Formation energy and volume per atom for a set of crystals of three elements

The table below lists the formation energy and volume per atom of 12 crystals of three elements. I calculated all values with PET-OMat-S+D3(BJ) in UPET.

| crystal | structure | formation energy (eV/atom) | volume per atom (Å³) |
|---|---|---|---|
| B2PN | P-6m2 | 0.1489 | 12.940 |
| Zn3HgSe4 | Pm | -0.5127 | 24.255 |
| KInTe2 | I4/mcm | -0.7094 | 33.501 |
| Sb4Te3S3 | C2/m | -0.1917 | 28.330 |
| Bi2Te2Se | R-3m | -0.3050 | 31.616 |
| CsGaS2 | C2/c | -1.1588 | 30.645 |
| K8SeS3 | Pm-3m | -1.1655 | 33.928 |
| GaIn2As3 | P3m1 | -0.1823 | 26.723 |
| ScAlN2 | Cm | -1.6778 | 9.814 |
| BiSCl | Pnma | -0.8600 | 25.277 |
| AlIn5N6 | P2/m | -0.0572 | 12.019 |
| ScGaN2 | C2 | -1.1139 | 10.460 |

I find no clear connection between volume per atom and formation energy among these crystals. If I take only the 4 crystals that contain nitrogen, the mean volume per atom is 11.308 Å³. Without them it is 29.284 Å³. The volume per atom ranges from 9.814 Å³ for ScAlN2 up to 33.928 Å³ for K8SeS3.